This table covers 13 crystals that contain magnesium. Listed are minimum direct gaps, calculated at the LDA level with SIESTA 5.4.2. Crystal structures were relaxed beforehand with r2SCAN. Unlike the other columns, mean atomic mass follows from the formula alone.

| crystal | mean atomic mass (u) | minimum direct gap (eV) |
|---|---|---|
| Ca3MgO4 (Pmmm) | 26.1 | 3.8 |
| MgHgTe2 (R3m) | 120.0 | 0.4 |
| Mg2NF (P-3m1) | 20.4 | 0.2 |
| MgZnCd3Te5 (R3m) | 106.5 | 0.8 |
| MgAl2SnO6 (R32) | 29.3 | 1.7 |
| MgZnSn4O10 (Amm2) | 45.3 | 1.5 |
| CsMgCl3 (P6_3/mmc) | 52.7 | 5.0 |
| CsMg4AsN2 (P4/mmm) | 41.6 | 0.4 |
| Mg6ZnO7 (I4/mmm) | 23.1 | 3.8 |
| MgZn4O5 (C2/m) | 36.6 | 1.9 |
| MgSc2GeO6 (P2_1/c) | 28.3 | 4.3 |
| MgZn3O4 (Pmmm) | 35.6 | 1.6 |
| Mg2FeH6 (Fm-3m) | 12.3 | 1.7 |

Knowing minimum direct gap gives no clear indication of mean atomic mass for these crystals. Minimum direct gap is largest for CsMgCl3 (5.0 eV) and smallest for Mg2NF (0.2 eV).